Crystals that contain calcium: computed extinction coefficient at 589 nm and refractive index at 589 nm

We calculated extinction coefficient at 589 nm and refractive index at 589 nm for 6 crystals that contain calcium with LDA in Elk 10.4.9, and the results are collected in the table below. We did not relax the structures in this step. That had already been done with HSE06. The mean atomic mass column is worked out from the formula and is not an output of the calculations.

```
crystal,structure,mean atomic mass (u),extinction coefficient at 589 nm,refractive index at 589 nm
CaAg2S2,P-3m1,64,0.37,2.974
CaF2,fluorite,26,0.00,1.545
Ca4H3F5,P-43m,22,0.00,1.741
CaHF,half-Heusler,20,0.00,1.802
Ca4H7F,P-43m,16,0.09,2.118
CaH2,fluorite,14,0.00,2.243
```

In most cases a higher extinction coefficient at 589 nm goes along with a higher refractive index at 589 nm. Ca4H7F goes against this: its extinction coefficient at 589 nm is higher than that of CaH2 (0.09 against 0.00), yet its refractive index at 589 nm is lower (2.118 against 2.243). The refractive index at 589 nm is highest for CaAg2S2, at 2.974, and lowest for CaF2, at 1.545.